Change in volume per atom, distance to the site's neighbours and substitution energy of point defects in crystals that contain selenium

The 9 point defects in crystals that contain selenium in the table below were treated with PBEsol in Quantum ESPRESSO, and their calculated change in volume per atom, distance to the site's neighbours and substitution energy are listed.

| crystal | crystal structure | defect | change in volume (%) | mean distance to neighbours (Å) | substitution energy (eV) |
|---|---|---|---|---|---|
| InMo6Se8 | R-3 | S-doped, cell of 30 atoms | −0.798 | 2.374 | −0.5 |
| Cd4Te2SeS | R3m | Al-doped, cell of 32 atoms | −0.412 | 2.528 | 0.4 |
| GaInCu2Se4 | I-4 | Hg-doped, cell of 32 atoms | 1.196 | 2.624 | 1.2 |
| CuRh2Se4 | spinel | Pt-doped, cell of 28 atoms | 0.681 | 2.497 | 0.2 |
| Zn6Se5S | Cm | As-doped, cell of 24 atoms | −0.373 | 2.390 | 2.0 |
| Zn3SeS2 | P3m1 | Cd-doped, cell of 36 atoms | 1.445 | 2.544 | 0.5 |
| Pb2SeS | P4/mmm | Cl-doped, +0.75% biaxial strain in the (001) plane, cell of 32 atoms | −0.029 | 3.084 | −0.3 |
| Cd3HgSe2S2 | Pmm2 | Sb-doped, cell of 32 atoms | 1.863 | 2.716 | 1.9 |
| ZnSe | wurtzite | N-doped, cell of 36 atoms | −3.603 | 1.951 | 2.5 |

The largest change in volume per atom in the table is that of Sb-doped Cd3HgSe2S2 (1.863 %), and the smallest is that of N-doped ZnSe (−3.603 %). A larger change in volume per atom is, on the whole, accompanied by a larger distance to the site's neighbours. The comparison of Cd-doped Zn3SeS2 with Cl-doped Pb2SeS runs counter to this trend. Although Cd-doped Zn3SeS2 has the larger change in volume per atom of the two (1.445 % against −0.029 %), its distance to the site's neighbours is smaller (2.544 Å against 3.084 Å).